### Calculated elastic constant C11, c-axis Drude plasma energy and bulk modulus of crystals of space group P4/mmm

Calculations with PBEsol in the unnamed plane-wave code were carried out for 18 crystals of space group P4/mmm. The table gives the resulting elastic constant C11, c-axis Drude plasma energy and bulk modulus.

```
crystal,C11 (GPa),c-axis Drude plasma energy (eV),bulk modulus (GPa)
Rh2WMo,624.2,6.7,309.27
Ru3WSi2,559.4,3.6,300.65
NiRu,438.2,7.1,287.18
Ta2PtW,379.8,5.2,264.02
TiNb2Ru3,358.8,5.1,248.26
Ta2NbRu3,383.9,4.1,246.26
TaNbMo2,414.1,8.1,240.78
AlCo2Mo,447.5,4.4,236.46
TiTaW2,324.6,8.2,233.28
Al2CuRu3,312.7,4.9,226.92
Al2RhRu,380.9,5.7,217.21
ZnPt,336.1,8.8,203.98
Al3CuRu2,294.8,3.9,181.33
NiRuSi4,223.4,4.4,169.78
In2CuRh,140.6,6.3,131.65
Pd2SiGe,189.7,7.1,130.00
TiAg3,172.1,4.7,122.44
InCuSn2,67.9,9.0,62.19
```

The highest bulk modulus in the table belongs to Rh2WMo (309.27 GPa), the lowest to InCuSn2 (62.19 GPa). Crystals with a higher bulk modulus tend to have a higher elastic constant C11 as well, although the relation is not strict.

Not every pair follows the trend, however. Ta2PtW has a higher bulk modulus than AlCo2Mo, with 264.02 GPa compared with 236.46 GPa, but its elastic constant C11 of 379.8 GPa is lower than the 447.5 GPa of AlCo2Mo. Among the crystals in the table, 4 contain tungsten. Their mean bulk modulus is 276.81 GPa, while that of the rest is 193.17 GPa.